This table holds calculated values, not measured ones: the density and band gap of 11 crystals of three elements, obtained with rev-vdW-DF2 in CP2K 2026.2.

```
crystal,structure,density (g/cm³),band gap (eV)
WSiGe,I4mm,10.8,0.00
Ga2InAu2,P6_3/mmc,10.4,0.00
LaRhSn3,I4mm,7.6,0.00
Pb4TeS3,Pm-3m,7.3,0.16
ZrHfO4,C2/m,6.7,4.08
ReMoS4,Pmma,6.5,0.00
ZrHf3S8,P2/m,5.6,0.81
Zr4Se7S,Pm,5.2,0.20
ScGaN2,P3m1,4.5,1.96
Si3GeC4,P3m1,3.8,1.29
MgTiO3,R-3,3.8,3.56
```

On the whole, the band gap is smaller where the density is higher, though not in every case. Compare ZrHfO4 with Zr4Se7S. Although ZrHfO4 has the higher density, 6.7 g/cm³ against 5.2 g/cm³, its band gap of 4.08 eV is larger than that of Zr4Se7S, 0.20 eV.